This table covers 9 crystals of space group C2 that contain germanium. The columns give bulk modulus, mean nearest-neighbour distance and shear modulus, calculated with MACE-MPA-0 in MACE.

```
crystal	bulk modulus (GPa)	mean nearest-neighbour distance (Å)	shear modulus (GPa)
Cd2Ge2Sb3P	40	2.541	13
Si2GeO6	42	1.645	38
LuScGe2O7	140	1.836	51
Ge3Sn3N8	145	1.906	56
HfTaSi2Ge2	172	2.652	106
TiNbSi2Ge2	173	2.616	112
Zr6HfGeO16	176	2.007	37
Ta3SiGe5	194	2.661	124
Ta2WSi4Ge2	236	2.579	146
```

The bulk modulus is highest for Ta2WSi4Ge2 (236 GPa) and lowest for Cd2Ge2Sb3P (40 GPa). Crystals with a higher shear modulus mostly have a higher bulk modulus as well. Compare Ge3Sn3N8 and Zr6HfGeO16. For Ge3Sn3N8, the shear modulus is 56 GPa, for Zr6HfGeO16 it is 37 GPa. So the shear modulus of Ge3Sn3N8 is higher. But the bulk modulus of Ge3Sn3N8, 145 GPa, is lower than that of Zr6HfGeO16, 176 GPa. Of the crystals in the table, 3 contain tantalum. Mean bulk modulus of this group: 201 GPa. Mean bulk modulus of the others: 119 GPa. Whether all these crystals can be made is not shown by this kind of calculation. Some are known only on paper.